Volume per atom and formation energy for crystals of space group R-3m

Listed below are 15 crystals of space group R-3m. For each, the volume per atom and formation energy were calculated with r2SCAN, using VASP.

```
crystal     volume per atom (Å³)  formation energy (eV/atom)
Hf2Mo2CN3                  11.01                     -0.8948
Cu2H3BrO3                  11.03                     -0.8211
Hf5Al2C3                   15.71                     -0.9052
HfFe3                      13.95                      0.0678
Cs2LiLuCl6                 28.81                     -2.4303
Ti3Zn2O8                   11.20                     -2.7704
LaOF                       15.88                     -4.2199
Al6C3N2                    11.17                     -0.6961
CoMoSi4                    14.06                     -0.2084
K2Pb3Bi                    35.56                     -0.3187
NaAu4Sb2                   22.78                     -0.1403
SnP3                       21.24                     -0.0209
CuSbF4                     13.38                     -1.8341
ZrAg                       20.01                      0.1286
NaTlSe2                    25.40                     -0.6573
```

The largest value of the volume per atom is 35.56 Å³, for K2Pb3Bi. The smallest is 11.01 Å³, for Hf2Mo2CN3. The volume per atom and the formation energy show no clear relation in this table. The mean volume per atom is 12.63 Å³ for the 3 crystals that contain carbon. It is 19.44 Å³ for the remaining crystals. Hf2Mo2CN3 and Ti3Zn2O8 agree closely in volume per atom, with 11.01 Å³ and 11.20 Å³. They differ clearly in formation energy, with -0.8948 eV/atom and -2.7704 eV/atom.